Calculated change in volume per atom and density of states near the Fermi level for a set of point defects in crystals that contain phosphorus

For 8 point defects in crystals that contain phosphorus, the change in volume per atom and density of states near the Fermi level listed in the table are results of calculations carried out with VASP at the PBEsol level.

| crystal | crystal structure | defect | change in volume (%) | DOS within 0.4 eV of the Fermi level (states/eV per atom) |
|---|---|---|---|---|
| RuWP2 | Pmn2_1 | 25% Zr | 4.42 | 0.585 |
| Li2Fe2AsP | P4mm | 12.5% Mg | 0.61 | 0.500 |
| MoP | P6_3/mmc | 25% S | 0.02 | 0.437 |
| B7PN6 | I-4m2 | 14.3% Ge | 12.48 | 0.226 |
| TiPO4 | Cmcm | 16.7% Ge | 1.83 | 0.224 |
| GaSbP6 | R3m | Pb-doped, +2% biaxial strain in the (0001) plane, cell of 32 atoms | 3.17 | 0.221 |
| Ga3SbP2 | P3m1 | 16.7% Zn | -1.24 | 0.166 |
| B8PN7 | Pm | 12.5% Si | 7.05 | 0.086 |

The change in volume per atom spans the range from -1.24 % for Ga3SbP2 with 16.7% Zn to 12.48 % for B7PN6 with 14.3% Ge. Within this table, the change in volume per atom and the density of states near the Fermi level show no clear relation to each other.